This brief records the outward shift of the neighbours and maximum shift of a host atom calculated for 11 point defects in crystals that contain germanium. All values came from Tersoff calculations run in LAMMPS.

| crystal | crystal structure | defect | mean outward shift of neighbours (Å) | max. shift of a host atom (Å) |
|---|---|---|---|---|
| Si3Ge7 | R3m | Si vacancy (site 2 of 3), cell of 29 atoms | 0.19 | 0.20 |
| Si13Ge | Cm | Ge-on-Si antisite (site 4 of 13), cell of 42 atoms | 0.04 | 0.04 |
| SiGe15 | Pm | Si-on-Ge antisite (site 8 of 15), cell of 32 atoms | -0.03 | 0.03 |
| Si3Ge2 | Imm2 | Ge vacancy (site 4 of 4), cell of 29 atoms | 0.12 | 0.15 |
| Si3Ge13 | Cm | Ge vacancy (site 1 of 10), cell of 31 atoms | 0.10 | 0.12 |
| Si7Ge5 | P3m1 | Ge vacancy (site 4 of 5), cell of 35 atoms | -0.13 | 0.64 |
| Si11Ge5 | Pm | Si-on-Ge antisite (site 2 of 5), cell of 32 atoms | -0.03 | 0.04 |
| SiGe7 | Cm | Ge-on-Si antisite, cell of 32 atoms | 0.03 | 0.04 |
| SiGe6 | R-3m | Ge vacancy (site 5 of 6), cell of 55 atoms | -0.64 | 2.57 |
| Si11Ge | Cm | Ge-on-Si antisite (site 7 of 11), cell of 36 atoms | 0.03 | 0.04 |
| SiGe5 | R3 | Si-on-Ge antisite (site 5 of 6), cell of 24 atoms | -0.03 | 0.03 |

Sorting by the outward shift of the neighbours did not bring the maximum shift of a host atom into any clear order here.